**Band gap, density and volume per atom across crystals that contain scandium**

Take 11 crystals that contain scandium. Their band gap, density and volume per atom, as listed below, were obtained from r2SCAN calculations in the unnamed plane-wave code. Keep in mind that the mean atomic mass is not computed. It is fixed by the formula.

```
crystal,mean atomic mass (u),band gap (eV),density (g/cm³),volume per atom (Å³)
ScBN2 (R3m),20.9,2.903,3.5,10.00
ScAlO3 (R-3c),24.0,4.510,4.2,9.42
Sc2O3 (R3m),27.6,3.466,3.7,12.25
BaSc2TiO6 (R32),37.1,2.435,4.7,13.17
YSc2Ga2N5 (Imm2),38.8,1.256,5.7,11.41
Sc2AsO (R-3m),45.2,0.000,4.9,15.42
LaScO3 (cubic perovskite),46.4,3.290,5.8,13.27
YSc3N (Pm-3m),47.6,0.000,3.9,20.05
LuSc7Te (P-6),68.6,0.000,4.6,24.86
ScZn2Ru (Heusler),69.2,0.000,7.6,15.11
La6LuSc (Pmm2),131.7,0.000,6.2,35.07
```

Take the 5 crystals that contain oxygen as one group. Their band gap averages 2.740 eV. Everything else averages 0.693 eV. Now compare the volume per atom with the band gap. Crystals whose volume per atom is larger mostly have a smaller band gap. This is a tendency, not a strict rule. LaScO3 and YSc2Ga2N5 break the pattern. The volume per atom of LaScO3 is larger: 13.27 Å³ against 11.41 Å³. But its band gap is larger: 3.290 eV against 1.256 eV. Here is another exception. Sc2O3 has the larger volume per atom, 12.25 Å³ against 10.00 Å³ for ScBN2. Still, its band gap is larger: 3.466 eV against 2.903 eV.